The table lists the minimum direct gap, ionisation energy and electron affinity of 16 films that contain oxygen, calculated with AM05 in SIESTA. Before these calculations, the structures had been relaxed with a different method, PBEsol.

```
crystal           crystal structure                    film  minimum direct gap (eV)  ionisation energy (eV)  electron affinity (eV)
Ba2CaB2O6(100)                 C2/m                   4.2 Å                     2.67                    3.08                    0.41
InGaZnO4(11-20)                 R3m                   8.3 Å                     1.63                    5.96                    4.45
GeSnO4(001)                 P-42_1m                   6.1 Å                     1.26                    7.67                    6.42
Ga2O3(0001)                    R-3c                   9.0 Å                     2.99                    6.85                    3.93
GeO2(110)                    rutile                  12.5 Å                     1.37                    7.72                    6.36
BeO(10-10)                 wurtzite                   7.0 Å                     6.14                    7.45                    1.33
Li2TaNbO6(11-20)                R-3                   7.7 Å                     2.72                    6.79                    4.10
ZrGeO4(001)                       –  10 Å, O at the surface                     3.78                    7.26                    3.52
TaNO(001)                    P2_1/c                   5.1 Å                     1.91                    6.64                    4.73
Zn2GeSn2O8(100)                C2/m                  15.6 Å                     1.96                    7.07                    5.29
NbCuO3(11-20)                  R-3c                  10.3 Å                     0.92                    5.47                    4.56
TiO2(101)                  P4_2/mnm                   5.0 Å                     2.51                    6.78                    4.26
CdSnO3(11-20)                   R-3                   5.5 Å                     1.41                    6.58                    5.17
CaSnO3(0001)                    R-3                  20.3 Å                     3.30                    4.06                    0.94
ZrO2(010)                      Pnma                   6.8 Å                     3.52                    5.57                    2.06
In2O3(0001)                    R-3c                   7.3 Å                     1.74                    6.73                    4.99
```

Of the crystals listed, GeSnO4(001) has the largest electron affinity, 6.42 eV, and Ba2CaB2O6(100) has the smallest, 0.41 eV. With some exceptions, the crystals with larger electron affinities are those with smaller minimum direct gaps. ZrGeO4(001) and Ba2CaB2O6(100) run against this tendency. Although the electron affinity of ZrGeO4(001) is larger, 3.52 eV as against 0.41 eV, its minimum direct gap (3.78 eV) is larger than that of Ba2CaB2O6(100) (2.67 eV). Averaged over the 4 crystals that contain germanium, the electron affinity is 5.40 eV, compared with 3.41 eV for the rest.